**Worked example: band gap and effective electron mass of crystals of space group I4/m**

For this exercise, 6 crystals of space group I4/m were calculated with LAK in VASP, and the table gives their band gap and effective electron mass. A relaxation with r2SCAN preceded these calculations and provided the crystal structures. The mean atomic mass in the table is simply derived from the formula of each crystal.

| crystal | band gap (eV) | electron mass (mₑ) | mean atomic mass (u) |
|---|---|---|---|
| Sr2TaInO6 | 5.103 | 0.678 | 57 |
| CsScTl2F6 | 4.438 | 0.532 | 70 |
| Sc4InN5 | 1.514 | 0.525 | 36 |
| CsRb2ScF6 | 6.527 | 0.511 | 46 |
| Ca2TaInO6 | 4.799 | 0.439 | 47 |
| TaInPb2O6 | 2.988 | 0.331 | 81 |

The band gap ranges from 1.514 eV for Sc4InN5 up to 6.527 eV for CsRb2ScF6. Knowing the band gap of a crystal here tells us little about its effective electron mass. These results do not settle whether each crystal can be made, and a few of them exist only on paper.